Collected here are the band gaps of 9 crystals that contain oxygen, as obtained from LDA calculations in PySCF 2.15.1. Structural relaxation had already been done with PBEsol, and the calculations use those structures. No calculation is needed for the mean atomic mass, which is given by the formula.

| crystal | structure | band gap (eV) | mean atomic mass (u) |
|---|---|---|---|
| HfO2 | P4_2/nmc | 4.46 | 70 |
| Ba2ZnWO6 | Fm-3m | 3.26 | 62 |
| HfSn3O8 | Pmmm | 0.79 | 55 |
| SnO2 | rutile | 0.70 | 50 |
| FeO | P4_2/mmc | 0.00 | 36 |
| FeO | NiAs type | 0.00 | 36 |
| GeO2 | I4_1/amd | 2.17 | 35 |
| SrLi2SiO4 | P3_121 | 4.69 | 24 |
| SiO2 | fluorite | 1.87 | 20 |

As far as this table shows, the band gap cannot be told from the mean atomic mass.